The table below lists the shear modulus and Poisson's ratio of 8 crystals of two elements, all calculated with PBEsol in VASP 6.6.1.

| crystal | structure | shear modulus (GPa) | Poisson's ratio |
|---|---|---|---|
| Li3Sc | Cu3Au type | 6 | 0.38 |
| BeS2 | Cccm | 15 | 0.33 |
| Si2Sn | I4/mmm | 15 | 0.39 |
| ThCo2 | cubic Laves | 42 | 0.38 |
| Ti2Ag | I4/mmm | 46 | 0.33 |
| AlP | Pa-3 | 50 | 0.26 |
| ZrZn3 | Cu3Au type | 52 | 0.30 |
| In2O3 | R-3 | 60 | 0.30 |

The shear modulus is highest for In2O3, at 60 GPa, and lowest for Li3Sc, at 6 GPa. In most of the table, the shear modulus falls as the Poisson's ratio rises, so that a higher Poisson's ratio tends to come with a lower shear modulus. Si2Sn and Li3Sc go against the tendency. Although the Poisson's ratio of Si2Sn is higher (0.39 versus 0.38), its shear modulus is higher than that of Li3Sc (15 GPa versus 6 GPa).